**Table of mean nearest-neighbour distance and elastic constant C12 for crystals that contain lead**

The table covers 6 crystals that contain lead. For each one it lists the mean nearest-neighbour distance and elastic constant C12, as calculated in GPAW 26.7.0 with PBE.

| crystal | structure | mean nearest-neighbour distance (Å) | C12 (GPa) |
|---|---|---|---|
| K2Pb2SbP | P3m1 | 3.056 | 12.58 |
| YPbPTe | P4/mmm | 3.055 | 56.34 |
| PbS | wurtzite | 2.897 | 53.96 |
| GePb3 | P-4m2 | 2.872 | 20.76 |
| ZrPbSeO2 | P4/mmm | 2.394 | 102.65 |
| Mg2PbO4 | spinel | 2.100 | 108.89 |

- As a rule, the crystals with a higher elastic constant C12 have a smaller mean nearest-neighbour distance, though the rule is not strict.
- A counterexample is YPbPTe, which has a higher elastic constant C12 than GePb3 (56.34 GPa against 20.76 GPa) and still a mean nearest-neighbour distance that is larger (3.055 Å against 2.872 Å).
- The largest mean nearest-neighbour distance in the table belongs to K2Pb2SbP, at 3.056 Å, and the smallest to Mg2PbO4, at 2.100 Å.